We report calculated electron affinity, minimum direct gap and ionisation energy for 7 films with (110) faces. Calculations used WC in Quantum ESPRESSO. Input structures were relaxed with PBE in a separate step.

```
crystal,crystal structure,film,electron affinity (eV),minimum direct gap (eV),ionisation energy (eV)
LiAgSi4N6(110),–,"9 Å, Ag at the surface",2.8,2.689,4.726
NaLiSi4N6(110),–,"9 Å, Na at the surface",1.2,3.445,4.282
TiO2(110),I4_1/amd,6.7 Å,4.4,2.203,6.554
InN(110),zinc blende,14.3 Å,4.9,0.276,5.216
BP(110),zinc blende,8.0 Å,5.2,1.095,5.672
LiGaS2(110),I-42d,10.0 Å,3.7,2.644,6.299
SiGe(110),zinc blende,"6.0 Å, H-capped",3.3,1.475,4.734
```

The highest ionisation energy is found for TiO2(110), the lowest ionisation energy for NaLiSi4N6(110). In most cases the electron affinity is larger where the ionisation energy is higher. For TiO2(110) and BP(110) the trend does not hold: TiO2(110) has the higher ionisation energy (6.554 eV, 5.672 eV for BP(110)), and its electron affinity of 4.4 eV is smaller than the 5.2 eV of BP(110). Averaged over the 3 crystals that contain silicon, the ionisation energy is 4.581 eV. The other crystals average 5.935 eV.